The following entries cover 10 crystals that contain indium. Their density and mean nearest-neighbour distance are calculated values, obtained with vdW-DF3-opt2 in Quantum ESPRESSO.

| crystal | density (g/cm³) | mean nearest-neighbour distance (Å) |
|---|---|---|
| InGaZnO4 (R3m) | 6.3 | 1.9937 |
| Al3Ga2InP6 (P3m1) | 3.4 | 2.3891 |
| GaInCdSiAs4 (I-4) | 5.2 | 2.4651 |
| Al3Ga2InAs6 (P3m1) | 4.5 | 2.4878 |
| In2CdSiAs4 (I-42m) | 5.2 | 2.4905 |
| AlIn2As3 (Imm2) | 5.0 | 2.5312 |
| InAlSb2 (Pmn2_1) | 4.9 | 2.7154 |
| In2TeSe (Cm) | 5.5 | 2.7236 |
| AlIn2Sb3 (Imm2) | 5.2 | 2.7321 |
| InTe (R3m) | 5.6 | 2.8335 |

Sorting the crystals by density leaves the mean nearest-neighbour distance without any clear pattern. Crystals that contain aluminium, 5 in number, show a mean density of 4.6 g/cm³, compared with 5.6 g/cm³ for the rest.